## On the elastic constant C13, elastic constant C33, density and elastic constant C11 of crystals of two elements

Calculated values of the elastic constant C13, elastic constant C33, density and elastic constant C11 are given below for 11 crystals of two elements. They were obtained with PBEsol, using VASP 6.6.1.

```
crystal           C13 (GPa)  C33 (GPa)  density (g/cm³)  C11 (GPa)
TaW3 (P4_2/mmc)         161        523            18.55     565.73
Ta2Cu (P4/mmm)          136        255            13.49     253.55
NiAg (P4/mmm)           142        185            10.29     240.54
WSi2 (I4/mmm)           102        560             9.93     442.95
NbAl (I4_1/amd)         101        253             6.04     195.87
Ti3Ga (P6_3/mmc)         72        253             5.65     195.01
InI (NiAs type)          18         30             5.08      17.38
Al2Cu (P-3m1)            87        195             4.53     151.05
BaMg2 (P6_3/mmc)         11         48             3.18      43.07
Li2Zn (P6/mmm)            9        104             2.97      64.93
SiS2 (P4_12_12)          17         33             2.38      64.37
```

The values of the density extend from 2.38 g/cm³, obtained for SiS2, up to 18.55 g/cm³, obtained for TaW3. The density tends to be higher where the elastic constant C13 is higher. The tendency does not hold for NiAg and Ta2Cu. Here NiAg has the higher elastic constant C13 (142 GPa, against 136 GPa for Ta2Cu), but its density, 10.29 g/cm³, is lower than the 13.49 g/cm³ found for Ta2Cu.